The table below lists the density of states near the Fermi level and maximum shift of a host atom of 11 point defects in crystals that contain boron, all calculated with PBEsol in VASP.

| crystal | crystal structure | defect | DOS within 0.4 eV of the Fermi level (states/eV per atom) | max. shift of a host atom (Å) |
|---|---|---|---|---|
| ScTaB4 | Pmmm | Ta vacancy, cell of 23 atoms | 0.20 | 0.04 |
| TaMnB4 | R3m | Ta-on-Mn antisite, +1% biaxial strain in the (0001) plane, cell of 24 atoms | 0.34 | 0.13 |
| AlMoB | Cmcm | Mo vacancy, cell of 29 atoms | 0.29 | 0.19 |
| ZrTaB4 | P6/mmm | O interstitial, cell of 25 atoms | 0.21 | 0.23 |
| MoB2 | R-3m | O interstitial, cell of 25 atoms | 0.23 | 0.34 |
| Co23B6 | Fm-3m | B-on-Co antisite (next to 3 B), cell of 29 atoms | 1.08 | 0.43 |
| YB6 | Pm-3m | C interstitial, cell of 29 atoms | 0.12 | 0.52 |
| GaB2As3 | P3m1 | B-on-As antisite (site 5 of 6), cell of 36 atoms | 0.12 | 0.58 |
| Al2InBSb4 | Pmm2 | Sb vacancy (next to 2 Al and 2 B), cell of 31 atoms | 0.17 | 0.67 |
| AlGa2BSb4 | R3m | Sb interstitial, cell of 33 atoms | 0.14 | 1.11 |
| Re7B3 | P6_3mc | Re interstitial, cell of 41 atoms | 0.51 | 2.25 |

- Sorted from the largest maximum shift of a host atom to the smallest maximum shift of a host atom, the list starts with the Re interstitial in Re7B3 at 2.25 Å and ends with the Ta vacancy in ScTaB4 at 0.04 Å.
- The maximum shift of a host atom does not follow the density of states near the Fermi level in any clear way across these crystals.
- If we split the table into the 3 crystals that contain tantalum and the rest, the mean maximum shift of a host atom comes out at 0.13 Å and 0.76 Å respectively.